## Maximum atomic spin moment and mean nearest-neighbour distance of crystals that contain molybdenum

Here we list 12 crystals that contain molybdenum together with their maximum atomic spin moment and mean nearest-neighbour distance. The values are results of PBEsol calculations that we run in VASP. We take the mean atomic mass from the formula, not from the calculations.

```
crystal    structure  mean atomic mass (u)  max. spin moment of an atom (μB)  mean nearest-neighbour distance (Å)
FeNi2Mo         Pmmm                  67.3                             2.255                                2.465
Ag4Mo           I4/m                 105.5                             1.864                                2.831
Y2Mo2O7        Fd-3m                  43.8                             1.686                                2.068
Co9Mo          P-6m2                  62.6                             1.596                                2.436
Zr3MoO8         C222                  41.5                             1.562                                2.042
Nb2VMoO8          Pm                  38.4                             1.363                                1.966
VMo2S4          C2/m                  53.0                             1.254                                2.372
V3MoO6            R3                  34.5                             1.224                                1.949
HfTiWMoO8         Pm                  52.8                             1.072                                1.975
CoCuPtMo9       P4mm                  98.4                             0.432                                2.705
V2MoSe6     P4_2/mnm                  74.6                             0.310                                2.384
GaMo4Se8       F-43m                  83.5                             0.172                                2.440
```

Sorting by maximum atomic spin moment does not bring the mean nearest-neighbour distance values into any clear order. FeNi2Mo shows the largest maximum atomic spin moment in the table, at 2.255 μB, while GaMo4Se8 has the smallest, at 0.172 μB.